Record of mean nearest-neighbour distance and density of states near the Fermi level for crystals of space group Amm2 that contain carbon

This entry records the mean nearest-neighbour distance and density of states near the Fermi level of 14 crystals of space group Amm2 that contain carbon. The values came from PBEsol calculations run in Quantum ESPRESSO 7.5.

| crystal | mean nearest-neighbour distance (Å) | DOS within 0.2 eV of the Fermi level (states/eV per atom) |
|---|---|---|
| Ta2WCN2 | 2.2049 | 0.1 |
| Si4Ge3C | 2.2016 | 0.1 |
| Ge7C | 2.2346 | 0.1 |
| GePb4C3 | 2.3516 | 0.2 |
| Ta2VCN2 | 1.9951 | 0.2 |
| Si3Ge3SnC | 2.2276 | 0.2 |
| Au2GeCO | 2.0063 | 0.3 |
| NbSi3Ge2C2 | 2.0355 | 0.3 |
| TaW2CN2 | 2.1794 | 0.3 |
| VW2CN2 | 2.1313 | 0.3 |
| Y2Re4SiGeC2 | 2.1964 | 0.5 |
| LaNiC2 | 1.8635 | 0.5 |
| HfTi3CN | 2.1070 | 0.6 |
| Ru3CN2 | 1.9669 | 0.7 |

Crystals with a larger mean nearest-neighbour distance mostly had a lower density of states near the Fermi level. Against this tendency, the density of states near the Fermi level of Y2Re4SiGeC2 (0.5 states/eV per atom) was higher than that of Ta2VCN2 (0.2 states/eV per atom), even though Y2Re4SiGeC2 had the larger mean nearest-neighbour distance (2.1964 Å against 1.9951 Å). Of the crystals in the table, GePb4C3 had the largest mean nearest-neighbour distance (2.3516 Å) and LaNiC2 the smallest mean nearest-neighbour distance (1.8635 Å). Similar mean nearest-neighbour distance did not mean similar density of states near the Fermi level here. For Si4Ge3C and Y2Re4SiGeC2 the mean nearest-neighbour distance was 2.2016 Å and 2.1964 Å, while the density of states near the Fermi level was 0.1 states/eV per atom and 0.5 states/eV per atom.